## Computed change in volume per atom, density of states near the Fermi level and distance to the site's neighbours of point defects in crystals that contain nickel

We run VASP with PBEsol on 7 point defects in crystals that contain nickel and report their calculated change in volume per atom, density of states near the Fermi level and distance to the site's neighbours in the table.

| crystal | crystal structure | defect | change in volume (%) | DOS within 0.4 eV of the Fermi level (states/eV per atom) | mean distance to neighbours (Å) |
|---|---|---|---|---|---|
| Ni3Sn2S2 | R-3m | 25% As | −2.05 | 0.5 | 2.719 |
| TaAlNiAg | F-43m | Co-doped, cell of 32 atoms | −0.14 | 0.5 | 2.654 |
| Co2Ni2WSi7 | R3m | 4.76% Ga | 0.38 | 0.3 | 2.616 |
| Al3Ni2 | R-3m | 25% Cu | 1.13 | 0.6 | 2.637 |
| Ni4Si3Ge | Pmm2 | 16.7% As | 2.26 | 0.4 | 2.538 |
| NiS2 | Pa-3 | 12.5% Se | 2.47 | 0.7 | 2.351 |
| Ni2Pt | P-3m1 | 25% Al | 3.62 | 1.1 | 2.598 |

Crystals with a larger distance to the site's neighbours mostly have a smaller change in volume per atom. An exception is Al3Ni2 with 25% Cu, whose distance to the site's neighbours of 2.637 Å is larger than that of Co2Ni2WSi7 with 4.76% Ga (2.616 Å), while its change in volume per atom, 1.13 %, is larger than that of Co2Ni2WSi7 with 4.76% Ga, 0.38 %. Of all entries, Ni3Sn2S2 with 25% As has the largest distance to the site's neighbours, at 2.719 Å, and NiS2 with 12.5% Se has the smallest, at 2.351 Å.